# Computed volume per atom and density for crystals with the cubic perovskite structure

Using PBEsol in VASP 6.6.1, we calculated the volume per atom and density of 10 crystals with the cubic perovskite structure, and the results are listed below. Mean atomic mass needs no calculation of the crystal. It is fixed by the formula.

| crystal | mean atomic mass (u) | volume per atom (Å³) | density (g/cm³) |
|---|---|---|---|
| SrTlI3 | 134.5 | 49.26 | 4.54 |
| NaZnCl3 | 38.9 | 22.50 | 2.87 |
| NaMgF3 | 20.9 | 11.84 | 2.92 |
| PtTeSe3 | 111.9 | 23.24 | 8.00 |
| TlSnCl3 | 85.9 | 32.75 | 4.36 |
| SrNbO3 | 45.7 | 12.96 | 5.86 |
| BaFeO3 | 48.2 | 12.22 | 6.55 |
| KNbO3 | 36.0 | 12.66 | 4.72 |
| SrFeO3 | 38.3 | 10.83 | 5.87 |
| SiAsP3 | 39.2 | 19.76 | 3.29 |

In most cases, the crystals with a higher mean atomic mass also show a larger volume per atom. Exceptions exist. For BaFeO3, the mean atomic mass is 48.2 u and the volume per atom 12.22 Å³, for NaZnCl3 they are 38.9 u and 22.50 Å³, so the mean atomic mass of BaFeO3 is higher while its volume per atom is smaller. The largest volume per atom in the table belongs to SrTlI3 (49.26 Å³). The smallest volume per atom belongs to SrFeO3 (10.83 Å³). The 4 crystals that contain oxygen have a mean volume per atom of 12.17 Å³. The rest average 26.56 Å³.